### Band gaps for a set of crystals of space group C2/m

For 11 crystals of space group C2/m, the table gives the band gaps. The calculations used LDA as implemented in Quantum ESPRESSO 7.5. The crystal structures had been relaxed beforehand with PBE. The mean atomic mass follows directly from the formula and was not calculated.

```
crystal,band gap (eV),mean atomic mass (u)
TaVS5,0.0,56.03
ScAlO3,3.9,23.99
Ni5Se8,0.0,71.17
Ni5S8,0.0,42.30
ScAlN2,0.7,24.99
HfTi3O8,1.8,37.51
Sc2Al2InN5,1.1,32.87
TlBiTeSe,0.3,154.98
Ni5Te8,0.0,101.10
HfTiC2,0.0,62.59
Sc2Si2O7,4.2,23.46
```

Crystals with a larger band gap mostly have a lower mean atomic mass. Compare TlBiTeSe and TaVS5. The band gap is 0.3 eV for TlBiTeSe and 0.0 eV for TaVS5. The mean atomic mass of TlBiTeSe, 154.98 u, is nevertheless higher than that of TaVS5, 56.03 u. The 3 crystals that contain oxygen have a mean band gap of 3.3 eV. The others have a mean of 0.3 eV.